For this exercise we computed the mean nearest-neighbour distance and density of states near the Fermi level of 6 crystals that contain magnesium with r2SCAN, using VASP 6.6.1, and collected the results in the following table. Unlike the other columns, the mean atomic mass was not calculated but simply follows from the formula of each crystal.

| crystal | structure | mean atomic mass (u) | mean nearest-neighbour distance (Å) | DOS within 0.2 eV of the Fermi level (states/eV per atom) |
|---|---|---|---|---|
| MgZnCu2O4 | Pmmm | 35.1 | 2.0914 | 0.3 |
| Mg2Cu | antifluorite | 37.4 | 2.6977 | 0.4 |
| MgTiIn2O6 | P4/mmm | 39.8 | 2.0207 | 0.2 |
| Mg5Pb | R32 | 54.8 | 3.1899 | 0.4 |
| MgCuSe2 | R3m | 61.4 | 2.4378 | 0.6 |
| LiLa2MgAg4 | P4/mmm | 92.6 | 3.1256 | 0.7 |

On the whole, the mean atomic mass rises along with the density of states near the Fermi level: where the density of states near the Fermi level is higher, the mean atomic mass is usually higher too. Contrary to this tendency, MgZnCu2O4 has a higher density of states near the Fermi level than MgTiIn2O6 (0.3 states/eV per atom against 0.2 states/eV per atom), while its mean atomic mass is lower (35.1 u against 39.8 u). The density of states near the Fermi level ranges from 0.2 states/eV per atom for MgTiIn2O6 up to 0.7 states/eV per atom for LiLa2MgAg4.